**A table of crystals of space group P-6m2 with their volume per atom and density**

The table below lists the volume per atom and density of 6 crystals of space group P-6m2, as calculated with vdW-DF2 in SIESTA. The mean atomic mass requires no calculation of the kind described above, since it is fixed by the formula.

| crystal | mean atomic mass (u) | volume per atom (Å³) | density (g/cm³) |
|---|---|---|---|
| Ti4ZnGaC2 | 43.8 | 14.695 | 4.95 |
| Ti4ZnGeC2 | 44.2 | 14.562 | 5.04 |
| Ti4ZnSiC2 | 38.6 | 14.240 | 4.50 |
| CaLiY6 | 72.6 | 32.913 | 3.66 |
| B2PN | 16.7 | 13.949 | 1.98 |
| LiY6In | 81.9 | 30.592 | 4.45 |

The volume per atom ranges from 13.949 Å³ for B2PN to 32.913 Å³ for CaLiY6. A general tendency may be observed here: the larger the volume per atom, the higher, as a rule, the mean atomic mass.

One exception is Ti4ZnGaC2. Its volume per atom of 14.695 Å³ exceeds the 14.562 Å³ of Ti4ZnGeC2, while its mean atomic mass, at 43.8 u, is lower than that of Ti4ZnGeC2, at 44.2 u. For the 3 crystals that contain titanium, the mean volume per atom amounts to 14.499 Å³, compared with 25.818 Å³ for the remainder of the table.